# Exercise: band gap and effective electron mass across crystals of space group Pm

Here 8 crystals of space group Pm are compared by their band gap and effective electron mass, each value calculated with WC as implemented in SIESTA 5.4.2. Before these calculations, all structures were relaxed with a different method, PBE.

| crystal | band gap (eV) | electron mass (mₑ) |
|---|---|---|
| TaNbV2O10 | 1.441 | 1.26 |
| Al2BAsN4 | 1.315 | 0.95 |
| Si2PbN4 | 0.831 | 0.38 |
| MgZn7O8 | 1.063 | 0.17 |
| HfSi3GeSnN8 | 1.993 | 0.37 |
| LaYSc2O6 | 3.195 | 1.07 |
| ZnPt3SO5 | 0.297 | 0.59 |
| Al2GaInN4 | 1.620 | 0.21 |

Of all entries, LaYSc2O6 shows the largest band gap (3.195 eV), while ZnPt3SO5 shows the smallest (0.297 eV). Plotted against each other, effective electron mass and band gap would show no clear trend in this table.